**Computed effective electron mass and effective hole mass for crystals of three elements**

For 19 crystals of three elements, the effective electron mass and effective hole mass were calculated with GLLB-SC. The calculations were performed with GPAW, and the results are collected in the table. Structural relaxation was carried out with PBE before the calculations reported here.

| crystal | electron mass (mₑ) | hole mass (mₑ) |
|---|---|---|
| ZnCd3Se4 (P3m1) | 0.1 | 0.27 |
| CdPbSe2 (R3m) | 0.3 | 0.71 |
| Ge5SnN8 (F-43m) | 0.2 | 0.97 |
| Cs3Sb2Cl9 (P321) | 1.2 | 1.00 |
| Tl3BrCl2 (P-6m2) | 0.4 | 0.53 |
| MgHfAs2 (I-42d) | 0.8 | 1.50 |
| NaLiSe (half-Heusler) | 0.3 | 0.91 |
| Si2Ge3Sn (I-4m2) | 0.1 | 0.07 |
| CsSnBr3 (cubic perovskite) | 0.2 | 0.11 |
| Ga3As2P (Cm) | 0.1 | 0.16 |
| MgBeSe2 (P6_3mc) | 0.2 | 0.62 |
| Ti3PtS8 (R-3m) | 0.4 | 0.39 |
| ZrSi7C8 (P3m1) | 0.5 | 0.43 |
| Mg3HgS4 (P3m1) | 0.3 | 0.57 |
| Cd4SeS3 (P-43m) | 0.1 | 0.34 |
| PbClF (P4/nmm) | 0.5 | 1.06 |
| Ga2InN3 (Cm) | 0.1 | 0.31 |
| Mg2TeSe (P4/mmm) | 0.3 | 0.39 |
| AlTlH4 (I4/mcm) | 0.3 | 0.52 |

Where the effective electron mass is larger, the effective hole mass is mostly larger too. One deviation from the trend is found when Ti3PtS8 is compared with Ge5SnN8: with a larger effective electron mass (0.4 mₑ against 0.2 mₑ), Ti3PtS8 nevertheless has an effective hole mass that is smaller (0.39 mₑ against 0.97 mₑ). ZrSi7C8 and NaLiSe constitute a further exception. The effective electron mass of ZrSi7C8 (0.5 mₑ) is larger than that of NaLiSe (0.3 mₑ), but its effective hole mass (0.43 mₑ) is smaller than that of NaLiSe (0.91 mₑ). The effective hole mass ranges from 0.07 mₑ for Si2Ge3Sn to 1.50 mₑ for MgHfAs2. Among the crystals in the table, 3 contain chlorine. Their mean effective hole mass is 0.86 mₑ, while that of the others is 0.52 mₑ.